Density of states near the Fermi level, maximum shift of a host atom, defect formation energy and outward shift of the neighbours of iridium vacancies

The table lists the density of states near the Fermi level, maximum shift of a host atom, defect formation energy and outward shift of the neighbours of 6 iridium vacancies. All values were calculated with PBEsol in Quantum ESPRESSO.

| crystal | crystal structure | defect | DOS within 0.4 eV of the Fermi level (states/eV per atom) | max. shift of a host atom (Å) | defect formation energy (eV) | mean outward shift of neighbours (Å) |
|---|---|---|---|---|---|---|
| Ta2NbIr | Heusler | Ir vacancy, cell of 31 atoms | 0.5 | 0.045 | 4.75 | 0.0 |
| TiIrO4 | Cmmm | Ir vacancy, cell of 23 atoms | 0.5 | 0.257 | 3.32 | 0.2 |
| Ir | fcc | Ir vacancy, cell of 26 atoms | 1.0 | 0.029 | 2.42 | 0.0 |
| ScIr2 | cubic Laves | Ir vacancy, cell of 23 atoms | 0.8 | 0.033 | 2.10 | 0.0 |
| MnIrSb | half-Heusler | Ir vacancy, cell of 23 atoms | 0.5 | 0.167 | 1.21 | −0.1 |
| IrO2 | Cmmm | Ir vacancy (site 2 of 2), +1% biaxial strain in the (110) plane, cell of 23 atoms | 0.6 | 0.243 | 0.83 | 0.2 |

At the two ends of the range of maximum shift of a host atom stood the Ir vacancy in TiIrO4 with 0.257 Å and the Ir vacancy in Ir with 0.029 Å. A larger maximum shift of a host atom tended to go with a lower density of states near the Fermi level in this table. An example that did not follow was the Ir vacancy in IrO2 against the Ir vacancy in Ta2NbIr. The maximum shift of a host atom was 0.243 Å for the Ir vacancy in IrO2 and 0.045 Å for the Ir vacancy in Ta2NbIr, yet the density of states near the Fermi level of the Ir vacancy in IrO2 (0.6 states/eV per atom) was higher than that of the Ir vacancy in Ta2NbIr (0.5 states/eV per atom).